### Point defects in crystals that contain silicon: maximum atomic spin moment and gap between filled and empty levels

Using VASP with HSE06, we calculated the maximum atomic spin moment and gap between filled and empty levels of 7 point defects in crystals that contain silicon. The results are tabulated here. Prior to these calculations, the geometries were relaxed using r2SCAN.

| crystal | crystal structure | defect | max. spin moment of an atom (μB) | gap between filled and empty levels (eV) |
|---|---|---|---|---|
| ZnCdSiGeO6 | R3 | Cu-doped, cell of 40 atoms | 0.801 | 2.96 |
| SiO2 | P2_13 | Si vacancy (site 1 of 2), cell of 23 atoms | 0.752 | 2.55 |
| SiC | wurtzite | 6.25% Au | 0.587 | 0.83 |
| HfSiO4 | I4_1/amd | 16.7% Na | 0.439 | 0.00 |
| SiSn6O8 | F-43m | Ga-doped, cell of 30 atoms | 0.355 | 0.99 |
| SiCO4 | P2_1 | Al-doped, cell of 24 atoms | 0.312 | 0.57 |
| ZrSiC2 | P3m1 | V-doped, cell of 32 atoms | 0.110 | 0.00 |

Among all entries, Cu-doped ZnCdSiGeO6 has the largest maximum atomic spin moment at 0.801 μB, while V-doped ZrSiC2 has the smallest at 0.110 μB. A larger gap between filled and empty levels mostly goes with a larger maximum atomic spin moment, though not in every case. For Al-doped SiCO4 and HfSiO4 with 16.7% Na, the trend is reversed: 0.57 eV against 0.00 eV in gap between filled and empty levels, but 0.312 μB against 0.439 μB in maximum atomic spin moment, so the maximum atomic spin moment of Al-doped SiCO4 is smaller. Crystals that contain carbon (3 in total) have a mean maximum atomic spin moment of 0.336 μB, against 0.587 μB for the others.